### Computed electron affinity and band gap: films with (110) faces

optB86b-vdW calculations in VASP give the electron affinity and band gap shown below for 6 films with (110) faces. All crystal structures had been relaxed with PBEsol before these calculations.

```
crystal       crystal structure    film  electron affinity (eV)  band gap (eV)
InP(110)            zinc blende  12.5 Å                    4.24          1.060
GeSe2(110)                I-42d  10.2 Å                    4.77          1.387
GaN(110)            zinc blende  20.7 Å                    4.40          1.566
BaTiS4(110)                C2/c  12.7 Å                    3.62          1.319
AlSb(110)           zinc blende  13.1 Å                    4.33          0.635
LiAsSe2(110)               C2/m   5.4 Å                    4.82          0.431
```

Here the band gap and the electron affinity are not clearly related. The largest electron affinity belongs to LiAsSe2(110) (4.82 eV), the smallest to BaTiS4(110) (3.62 eV).